# Computed defect formation energy and maximum gap near the Fermi level for selenium vacancies

We used VASP 6.6.1 with PBE to calculate the defect formation energy and maximum gap near the Fermi level of 9 selenium vacancies. The table shows the values.

\begin{tabular}{lrrrr}
\hline
crystal & crystal structure & defect & defect formation energy (eV) & max. gap near the Fermi level (eV) \\
\hline
As2Se3 & – & Se vacancy (site 1 of 3), sheet, cell of 29 atoms & 0.772 & 0.943 \\
GeSe2 & I-42d & Se vacancy, cell of 23 atoms & 0.874 & 1.037 \\
Be3CdHgSe5 & Imm2 & Se vacancy (site 5 of 5), cell of 49 atoms & 1.262 & 1.250 \\
Cd2HgSeS2 & P3m1 & Se vacancy, +1.6\% biaxial strain in the (0001) plane, cell of 23 atoms & 1.381 & 0.961 \\
ZnCd2HgSe4 & P3m1 & Se vacancy (next to 1 Cd and 3 Hg), cell of 31 atoms & 1.411 & 0.830 \\
Zn2Hg2SeS3 & Pmm2 & Se vacancy, cell of 31 atoms & 1.486 & 1.041 \\
MgGeSeS & R3m & Se vacancy, cell of 27 atoms & 2.142 & 0.871 \\
Ga2TeSe & – & Se vacancy, sheet, cell of 35 atoms & 3.060 & 0.494 \\
Sc2TeSe2 & – & Se vacancy (6-fold site), sheet, cell of 34 atoms & 3.864 & 0.417 \\
\hline
\end{tabular}

In general, a larger maximum gap near the Fermi level goes with a lower defect formation energy, with some exceptions. The tendency does not hold for the Se vacancy in Zn2Hg2SeS3 and the Se vacancy in As2Se3. Although the maximum gap near the Fermi level of the Se vacancy in Zn2Hg2SeS3 is larger (1.041 eV against 0.943 eV), its defect formation energy is higher (1.486 eV against 0.772 eV). Of all entries, the Se vacancy in Be3CdHgSe5 has the largest maximum gap near the Fermi level (1.250 eV). The Se vacancy in Sc2TeSe2 has the smallest (0.417 eV). The defects carry no charge. Their energies refer to atoms exchanged with the pure elements.